For 19 crystals that contain manganese, bulk modulus and longitudinal speed of sound were calculated with MACE at the MACE-MPA-0 level, and the results are collected below. As for the mean atomic mass, it is given by the formula rather than computed.

```
crystal             structure  bulk modulus (GPa)  mean atomic mass (u)  longitudinal speed of sound (km/s)
MnFe3B4                    Pm              220.62                    33                                7.86
MnRuP2                 Pmc2_1              206.19                    54                                7.09
MnFe3NiPt3               P2/m              201.38                   108                                4.87
MnCoNi5Pd                Pmm2              181.35                    64                                5.79
MnFe2Ni6Pd3              Pmm2              177.71                    70                                5.63
Mn2SiB                 Pmn2_1              176.82                    37                                6.90
Mn2Ni5                   Immm              150.35                    58                                5.52
MnZn2Al2Ni3              P4mm              136.41                    52                                5.47
Mn2FeNi                P4/mmm              130.62                    56                                5.28
MnFe2                    C2/m              127.85                    56                                5.35
NbMnN                   I-4m2              119.53                    54                                5.58
MnFeNi                   Fmm2              111.74                    56                                5.07
MnCoGe2                  C2/m               93.86                    65                                4.85
YMn6Ge4Sn2              P-6m2               84.60                    73                                4.85
NaMnF3       cubic perovskite               62.47                    27                                5.68
MnZnCd2Te4                 Cm               37.63                   107                                3.28
MnCd4Te5                 Imm2               35.38                   114                                3.15
Mn2TeS                  P-6m2               33.28                    67                                3.34
NaMn2InTe4              I-42m               31.39                    95                                3.09
```

Crystals with a higher longitudinal speed of sound mostly have a higher bulk modulus as well, though not in every case. Against this trend, NaMnF3 has a higher longitudinal speed of sound than MnFe3NiPt3 (5.68 km/s and 4.87 km/s), but its bulk modulus of 62.47 GPa is lower than the 201.38 GPa of MnFe3NiPt3.

Similar longitudinal speeds of sound do not mean similar bulk moduli, as MnFe2Ni6Pd3 and NaMnF3 show with 5.63 km/s and 5.68 km/s against 177.71 GPa and 62.47 GPa. Among these crystals, MnFe3B4 has the highest longitudinal speed of sound (7.86 km/s) and NaMn2InTe4 the lowest (3.09 km/s). Some of these crystals exist only on paper, and calculations like these do not tell whether all of them can be made.